The table lists formation energy, density and mean nearest-neighbour distance for 15 crystals that contain antimony, calculated with PET-OMat-S in UPET 0.3.1.

| crystal | formation energy (eV/atom) | density (g/cm³) | mean nearest-neighbour distance (Å) |
|---|---|---|---|
| Ca3AgAu2Sb2P (Pm) | −0.7445 | 7.085 | 2.8326 |
| Co2SbAsS2 (P2_1) | −0.3764 | 6.721 | 2.3372 |
| InPt2Sb (P2_1/m) | −0.3674 | 13.186 | 2.7466 |
| Al2Ga2SbAs2P (Ama2) | −0.3377 | 4.217 | 2.4747 |
| Al4Sb2AsP (P-42m) | −0.3018 | 3.656 | 2.5085 |
| Pt2Bi3Sb (R-3) | −0.2455 | 12.236 | 2.7881 |
| AlGa3Sb3P (R3m) | −0.1802 | 4.757 | 2.5394 |
| Sb2Te2Se (Pm) | −0.1790 | 5.713 | 2.9489 |
| InSbTeS2 (Imm2) | −0.1610 | 4.000 | 2.5830 |
| GeSnSb2Te4Se (Cm) | −0.1417 | 5.763 | 2.8453 |
| Fe3NiSb3As5 (Pm) | −0.1319 | 7.613 | 2.4107 |
| MnFeSb (P4/nmm) | 0.0307 | 7.954 | 2.5594 |
| In3SbN2 (P3m1) | 0.1123 | 6.507 | 2.4033 |
| NaSb (rock salt) | 0.2385 | 3.873 | 3.1424 |
| B6Sb5N (P3m1) | 0.5830 | 5.728 | 2.1163 |

Sorting by density gives no recognizable pattern in formation energy.